For 15 point defects in crystals that contain titanium, density of states near the Fermi level and distance to the site's neighbours were computed. The method was r2SCAN, and the program was the unnamed code. The table shows the results.

```
crystal,crystal structure,defect,DOS within 0.4 eV of the Fermi level (states/eV per atom),mean distance to neighbours (Å)
HfTi2VO8,Cmm2,"Ga-doped, cell of 24 atoms",0.030,1.993
Ba2TiRuO6,Fm-3m,"Zr-doped, cell of 40 atoms",0.214,2.065
TiRuPb2O6,I4/m,16.7% F,0.224,2.255
TiIrO4,Cmmm,"H-doped, cell of 24 atoms",0.295,1.944
TiTaC2,R-3m,"V-doped, cell of 32 atoms",0.295,2.169
HfTiN2,Pmmn,"Pb-doped, cell of 32 atoms",0.325,2.408
NaTiO2,R3m,"Pb-doped, cell of 28 atoms",0.330,2.418
HfTiSi2Ge2,F222,25% Sc,0.355,2.800
TiTaSi4,Amm2,"Mo-doped, cell of 30 atoms",0.381,2.652
ZrTi4N5,C2/m,"Mo-doped, cell of 30 atoms",0.391,2.209
Ti3Al8W,Amm2,"V-doped, cell of 36 atoms",0.481,2.785
Ti5Ge3O,P6_3/mcm,"Zr-doped, cell of 36 atoms",0.540,2.695
Ti3Ta2Si3,Ama2,12.5% Sc,0.648,3.057
Ti2PdPt9,P4/mmm,"Ni-doped, cell of 24 atoms",0.740,2.738
Ti4Co7Ge6,Im-3m,"As-doped, cell of 34 atoms",0.785,2.341
```

Sorted by density of states near the Fermi level, the crystals show a mostly rising distance to the site's neighbours. A crystal with a higher density of states near the Fermi level usually has a larger distance to the site's neighbours. Compare As-doped Ti4Co7Ge6 and HfTiSi2Ge2 with 25% Sc. For As-doped Ti4Co7Ge6, the density of states near the Fermi level is 0.785 states/eV per atom, for HfTiSi2Ge2 with 25% Sc it is 0.355 states/eV per atom. So the density of states near the Fermi level of As-doped Ti4Co7Ge6 is higher. But the distance to the site's neighbours of As-doped Ti4Co7Ge6, 2.341 Å, is smaller than that of HfTiSi2Ge2 with 25% Sc, 2.800 Å. Ti3Ta2Si3 with 12.5% Sc has the largest distance to the site's neighbours in the table, 3.057 Å. The smallest distance to the site's neighbours belongs to H-doped TiIrO4, with 1.944 Å.